Listed below are the substitution energy and distance to the site's neighbours of 12 arsenic-doped crystals, each of them calculated at the PET-OMat-S level with UPET.

| crystal | crystal structure | defect | substitution energy (eV) | mean distance to neighbours (Å) |
|---|---|---|---|---|
| Ta2W2Si7Ge | Cm | As-doped, cell of 48 atoms | -0.152 | 2.6995 |
| Al3In3Sb4P2 | P3m1 | As-doped, cell of 36 atoms | -0.095 | 2.7025 |
| Se | P3_121 | As-doped, cell of 27 atoms | 0.218 | 2.5067 |
| Si5Ge | Pmma | As-doped, cell of 48 atoms | 0.280 | 2.4778 |
| Si4Ge | R-3m | As-doped, cell of 30 atoms | 0.297 | 2.4435 |
| ZnSnBi2O6 | R3 | As-doped, cell of 40 atoms | 0.462 | 2.3428 |
| GeSnSb4Te8 | – | As-doped, sheet, cell of 28 atoms | 0.656 | 2.9533 |
| Sn3Te2Se | P-3m1 | As-doped, −0.75% biaxial strain in the (0001) plane, cell of 24 atoms | 0.780 | 2.9468 |
| In4CuAg3Te8 | P-4 | As-doped, cell of 32 atoms | 0.785 | 2.5658 |
| MgCdTe2 | P3m1 | As-doped, cell of 36 atoms | 1.056 | 2.6033 |
| Co3Si | P6_3/mmc | As-doped, cell of 24 atoms | 1.167 | 2.4949 |
| Mg2SeS | P-4m2 | As-doped, cell of 32 atoms | 2.702 | 2.5505 |

The distance to the site's neighbours offers little guidance as to the substitution energy here, since the two show no clear connection across the table. Although the distance to the site's neighbours of As-doped In4CuAg3Te8 (2.5658 Å) is almost identical to that of As-doped Mg2SeS (2.5505 Å), the two differ markedly in substitution energy, with 0.785 eV against 2.702 eV.